## Calculated bulk modulus, elastic constant C11 and formation energy of crystals of space group P-6m2

The table below lists the bulk modulus, elastic constant C11 and formation energy of 17 crystals of space group P-6m2, as I calculated them with SevenNet-l3i5 in SevenNet.

| crystal | bulk modulus (GPa) | C11 (GPa) | formation energy (eV/atom) |
|---|---|---|---|
| FeCo2Ni | 430.8 | 540 | 0.0454 |
| Ta2Nb2CN3 | 322.5 | 452 | −0.7456 |
| FeNiPt2 | 296.3 | 407 | −0.0155 |
| Mo2SiC | 194.2 | 307 | −0.1874 |
| Mo2GeC | 196.8 | 289 | −0.0974 |
| Fe3Co4Ni | 183.0 | 281 | −0.0687 |
| AlGaIn2O6 | 170.9 | 260 | −1.9937 |
| CoCu7 | 185.0 | 258 | 0.0477 |
| Hf4AlGeC2 | 137.9 | 224 | −0.8109 |
| HfPd4Ge | 146.6 | 181 | −0.6208 |
| Al3Cu3Ru2 | 125.0 | 176 | −0.1631 |
| Ti6BiSb | 114.1 | 128 | −0.2574 |
| Sr4Al3GaGe4 | 42.6 | 92 | −0.4909 |
| Sr2Sc2As2C | 62.0 | 86 | −0.5542 |
| Eu2Sc2As2C | 66.3 | 85 | −0.6620 |
| Mg3CuS4 | 61.2 | 81 | −1.0065 |
| Ca3TiBi2C | 60.5 | 79 | −0.3887 |

Of the crystals listed, FeCo2Ni has the highest elastic constant C11 (540 GPa) and Ca3TiBi2C the lowest elastic constant C11 (79 GPa). In most pairs of crystals, the one with the higher elastic constant C11 also has the higher bulk modulus. I note Sr4Al3GaGe4 and Eu2Sc2As2C as one departure from the rule. The elastic constant C11 of Sr4Al3GaGe4 (92 GPa) is higher than that of Eu2Sc2As2C (85 GPa), and still its bulk modulus, 42.6 GPa, is lower than 66.3 GPa. I split the table into the 3 crystals that contain iron and the others. The mean elastic constant C11 is 409 GPa for the first group and 193 GPa for the second.